### Crystals that contain platinum: c-axis thermal expansion coefficient at 300 K and c-axis product of resistivity and mean free path

None of the numbers in this table were measured. They are the c-axis thermal expansion coefficient at 300 K and c-axis product of resistivity and mean free path of 9 crystals that contain platinum, computed with PBEsol in VASP.

| crystal | structure | c-axis thermal expansion coefficient at 300 K (×10⁻⁶/K) | c-axis product of resistivity and mean free path (×10⁻¹⁶ Ω m²) |
|---|---|---|---|
| PtSn | NiAs type | 7.4 | 16.2 |
| CdPt | P4/mmm | 11.7 | 8.9 |
| PtSb | NiAs type | 5.2 | 11.3 |
| Al3PtRhRu | P4mm | 6.4 | 32.3 |
| CuPt | WC type | 13.6 | 12.7 |
| PtBi | NiAs type | 6.1 | 12.0 |
| PtPb | NiAs type | 3.0 | 14.7 |
| CaPt5 | P6/mmm | 9.1 | 8.5 |
| PtRu2 | CdI2 type | 5.5 | 8.1 |

The c-axis product of resistivity and mean free path does not appear to follow the c-axis thermal expansion coefficient at 300 K in any clear way for this set of crystals. No crystal here exceeds CuPt in c-axis thermal expansion coefficient at 300 K, which reaches 13.6 ×10⁻⁶/K, and none falls below PtPb, at 3.0 ×10⁻⁶/K.